The following table gives the formation energy, density and mean nearest-neighbour distance for 9 crystals that contain silicon. Every entry is the result of a MACE-MPA-0+D3(BJ) calculation performed with MACE.

| crystal | formation energy (eV/atom) | density (g/cm³) | mean nearest-neighbour distance (Å) |
|---|---|---|---|
| HfSiO4 (F-43m) | -3.15 | 3.220 | 1.6800 |
| Zn4Si3GeN8 (P-4) | -0.78 | 5.190 | 1.8335 |
| SiGeSn2O8 (I-4) | -2.06 | 6.309 | 1.7910 |
| SiCO4 (P-3m1) | -1.52 | 2.108 | 1.4536 |
| HfSi5N8 (R-3m) | -1.09 | 5.608 | 1.8404 |
| SiGe7 (P3m1) | 0.01 | 4.957 | 2.4344 |
| Ba3Si6N2O12 (P-3) | -2.92 | 4.130 | 1.7860 |
| NaCa2LiSi2H2O8 (P1) | -2.68 | 2.715 | 1.6130 |
| MgZnSiO4 (I2_12_12_1) | -2.60 | 3.752 | 1.7423 |

Looking down the table, I see that the crystals with a larger mean nearest-neighbour distance mostly show a higher density too. I note an exception in SiGe7 and SiGeSn2O8. Although SiGe7 has a larger mean nearest-neighbour distance (2.4344 Å) than SiGeSn2O8 (1.7910 Å), its density of 4.957 g/cm³ is lower than the 6.309 g/cm³ found for SiGeSn2O8. I find SiGeSn2O8 and Ba3Si6N2O12 almost equal in mean nearest-neighbour distance (1.7910 Å and 1.7860 Å), yet far apart in density (6.309 g/cm³ and 4.130 g/cm³).